# Computed values for crystals that contain copper: formation energy and density

Here we have 9 crystals that contain copper. For each one the table gives the formation energy and density. These are calculated values, from WC runs in GPAW.

| crystal | formation energy (eV/atom) | density (g/cm³) |
|---|---|---|
| CaCuO2 (P4/mmm) | −1.8290 | 4.86 |
| SrCu2O2 (I4_1/amd) | −1.3843 | 5.71 |
| CaCu2Ge2 (I4/mmm) | −0.4177 | 6.07 |
| TiAlCu2 (P4mm) | −0.2058 | 6.20 |
| AlNiCu2 (F-43m) | −0.2764 | 7.54 |
| TiCu4Ru (F-43m) | −0.0200 | 8.95 |
| GaCu7 (Fm-3m) | −0.0589 | 8.99 |
| InNiCu2 (F-43m) | −0.0316 | 9.39 |
| NiCu2Sn (F-43m) | −0.0723 | 9.44 |

There is a trend here. As the formation energy goes up, the density tends to go up too. Expect some exceptions. Not every pair follows the trend. For TiCu4Ru the formation energy is −0.0200 eV/atom and the density is 8.95 g/cm³. For NiCu2Sn they are −0.0723 eV/atom and 9.44 g/cm³. So TiCu4Ru has the higher formation energy, but its density is lower.